Point defects in crystals that contain tantalum: outward shift of the neighbours and maximum shift of a host atom

Calculations with MACE-MPA-0 in MACE 0.3.16 give the outward shift of the neighbours and maximum shift of a host atom of the 13 point defects in crystals that contain tantalum shown in the table.

```
crystal,crystal structure,defect,mean outward shift of neighbours (Å),max. shift of a host atom (Å)
Li2TaNbO6,R3,"Li-on-Nb antisite, cell of 40 atoms",0.222,0.44
TiTaNb2N4,P3m1,"Ta vacancy, cell of 31 atoms",0.065,0.23
TaVN2,P-6m2,"V vacancy, cell of 35 atoms",0.089,0.20
ScHfTaO6,P4_2nm,"Sc vacancy, cell of 35 atoms",0.152,0.17
Ta2NbVN4,Cm,"Ta vacancy (site 1 of 2), cell of 23 atoms",0.069,0.14
TaSi2,P6_222,"Si vacancy, cell of 26 atoms",-0.028,0.11
Ti3Ta3C4N2,P4mm,"C vacancy (site 3 of 4), cell of 47 atoms",0.089,0.11
Hf3TaSi8,C222,"Si vacancy (next to 4 Hf, 9 Si and 1 Ta), cell of 23 atoms",-0.017,0.11
TaMoC2,P-6m2,"C vacancy, cell of 35 atoms",0.020,0.08
ZrTa3C4,P2_1/m,"C vacancy (next to 3 Ta and 3 Zr), cell of 31 atoms",0.057,0.07
TaNb7As2P6,Cm,"P vacancy (site 1 of 6), cell of 31 atoms",0.031,0.05
Ta3Nb2C5,C2/m,"Ta-on-Nb antisite, cell of 30 atoms",-0.022,0.02
TaNbCo4,F-43m,"Nb-on-Ta antisite, cell of 24 atoms",0.004,0.01
```

A larger outward shift of the neighbours mostly goes with a larger maximum shift of a host atom in this table. An exception: the P vacancy in TaNb7As2P6 has a larger outward shift of the neighbours than the Si vacancy in TaSi2 (0.031 Å and −0.028 Å), but the maximum shift of a host atom of the P vacancy in TaNb7As2P6, 0.05 Å, is smaller than that of the Si vacancy in TaSi2, 0.11 Å. The outward shift of the neighbours ranges from −0.028 Å for the Si vacancy in TaSi2 to 0.222 Å for the Li-on-Nb antisite in Li2TaNbO6.